### Crystals that contain boron and their effective hole mass, band gap and effective electron mass

Below, 8 crystals that contain boron are listed together with their effective hole mass, band gap and effective electron mass. All values were obtained from calculations with WC in SIESTA.

```
crystal    structure  hole mass (mₑ)  band gap (eV)  electron mass (mₑ)
B2SbAs            Cm             0.3           0.66               0.289
B5Sb4As          R3m             0.2           0.76               0.300
BAs         wurtzite             0.3           1.25               0.334
Al2GaB3N6       P3m1             0.7           3.46               0.592
Ba2ZnB2O6       R-3m             1.2           3.73               0.456
Ba2CaB2O6       R-3m             1.4           4.41               0.487
Ba2MgB2O6       R-3m             1.2           4.76               0.485
BN          wurtzite             0.7           5.12               0.412
```

Among the crystals listed, BN has the largest band gap, at 5.12 eV, and B2SbAs the smallest, at 0.66 eV. A general tendency is observed for the band gap and the effective hole mass to rise together. The tendency is not followed by BN and Ba2ZnB2O6. Although the band gap of BN is larger (5.12 eV against 3.73 eV), its effective hole mass is smaller than that of Ba2ZnB2O6 (0.7 mₑ against 1.2 mₑ). Crystals that contain arsenic, 3 in number, average 0.89 eV in band gap, while the remaining crystals average 4.30 eV.